The table lists the maximum shift of a host atom and outward shift of the neighbours of 10 point defects in crystals that contain tin, which I calculated with GFN1-xTB in tblite.

| crystal | crystal structure | defect | max. shift of a host atom (Å) | mean outward shift of neighbours (Å) |
|---|---|---|---|---|
| SiGeSn2 | R3m | Si-on-Ge antisite, cell of 28 atoms | 0.028 | −0.028 |
| SiGe2Sn | Cm | Si-on-Ge antisite (site 4 of 4), cell of 32 atoms | 0.048 | −0.040 |
| SiGe4Sn | P3m1 | Sn-on-Ge antisite (next to 3 Ge and 1 Sn), cell of 24 atoms | 0.134 | 0.127 |
| Si5Ge6Sn | Cm | Sn-on-Ge antisite (site 5 of 6), cell of 36 atoms | 0.162 | 0.148 |
| Si3Ge4Sn3 | R3m | Sn-on-Si antisite (next to 4 Sn), cell of 30 atoms | 0.225 | 0.182 |
| Si7Sn | Pm | Si-on-Sn antisite, −1% biaxial strain in the (001) plane, cell of 32 atoms | 0.251 | −0.203 |
| Ge5Sn | Cm | Sn vacancy (site 1 of 2), cell of 35 atoms | 0.377 | −0.289 |
| Si4SnC5 | R3m | C vacancy (site 4 of 5), cell of 39 atoms | 0.487 | 0.000 |
| Si5Ge2Sn | R3m | Sn-on-Si antisite (site 1 of 5), cell of 32 atoms | 0.500 | 0.182 |
| GeSn | P2_1/m | Ge vacancy (next to 1 Ge and 3 Sn), cell of 23 atoms | 0.610 | −0.461 |

Across these crystals, the outward shift of the neighbours shows no clear dependence on the maximum shift of a host atom. The largest maximum shift of a host atom I found is that of the Ge vacancy in GeSn (0.610 Å). The smallest maximum shift of a host atom is that of the Si-on-Ge antisite in SiGeSn2 (0.028 Å).